## Films with (11-20) faces: computed band gap and surface energy

This table lists the band gap and surface energy of 12 films with (11-20) faces. All values were calculated with r2SCAN in VASP.

```
crystal,crystal structure,film,band gap (eV),surface energy (J/m²)
Si4C(11-20),R3m,7.0 Å,0.00,1.03
HfSe(11-20),WC type,5.2 Å,0.00,1.43
AlCu(11-20),WC type,4.1 Å,0.00,1.39
NiAg(11-20),WC type,8.1 Å,0.00,1.09
Cu2Ag(11-20),P-3m1,4.0 Å,0.00,1.33
CsCd4P3(11-20),R-3m,8.7 Å,0.86,0.44
Ge2TeSe(11-20),R3m,4.1 Å,1.03,0.21
AlInSbP(11-20),R3m,10.7 Å,1.10,0.64
GaInAs2(11-20),P3m1,10.4 Å,1.27,0.49
Al2SbAs(11-20),P3m1,10.4 Å,1.39,0.59
YTeCl(11-20),P6_3mc,6.4 Å,1.88,0.55
PbClF(11-20),P6_3/mmc,6.4 Å,3.77,0.41
```

The surface energy spans a range from 0.21 J/m² for Ge2TeSe(11-20) to 1.43 J/m² for HfSe(11-20). In most cases a higher surface energy goes with a smaller band gap. The tendency does not always hold. For YTeCl(11-20) the surface energy is 0.55 J/m², for Ge2TeSe(11-20) it is 0.21 J/m². The band gap of YTeCl(11-20) is 1.88 eV, which is larger than the 1.03 eV of Ge2TeSe(11-20).